Computed volume per atom and formation energy for a set of crystals that contain mercury

For 9 crystals that contain mercury, the volume per atom and formation energy were calculated with r2SCAN, using the unnamed plane-wave code. The results are given in the table below. The mean atomic mass in the table is not a result of the calculations. It follows directly from the formula.

```
crystal       structure  volume per atom (Å³)  formation energy (eV/atom)  mean atomic mass (u)
Hg3P2              Ia-3                 24.68                       0.204                 132.7
Li4Mg3Hg          Im-3m                 18.98                      -0.137                  37.7
Hg4Te3S           P-43m                 33.00                      -0.183                 152.2
ScZrHg6           P-6m2                 21.33                      -0.197                 167.5
Hg5Se4S             R3m                 28.84                      -0.244                 135.1
ZnHgPbTe3          Imm2                 36.60                      -0.295                 142.7
CuAgHgSnSe4         I-4                 26.35                      -0.315                 100.8
Zn2HgS3      I2_12_12_1                 19.42                      -0.570                  71.3
HgPbF3              R3c                 17.43                      -1.807                  93.0
```

At the upper end of the volume per atom values is ZnHgPbTe3, with 36.60 Å³. At the lower end is HgPbF3, with 17.43 Å³. The mean atomic mass and the volume per atom mostly move in the same direction. A crystal with a higher mean atomic mass usually also has a larger volume per atom. Compare ScZrHg6 and Hg5Se4S: the mean atomic mass is higher for ScZrHg6 (167.5 u as opposed to 135.1 u), yet the volume per atom of ScZrHg6 is smaller, at 21.33 Å³ against 28.84 Å³.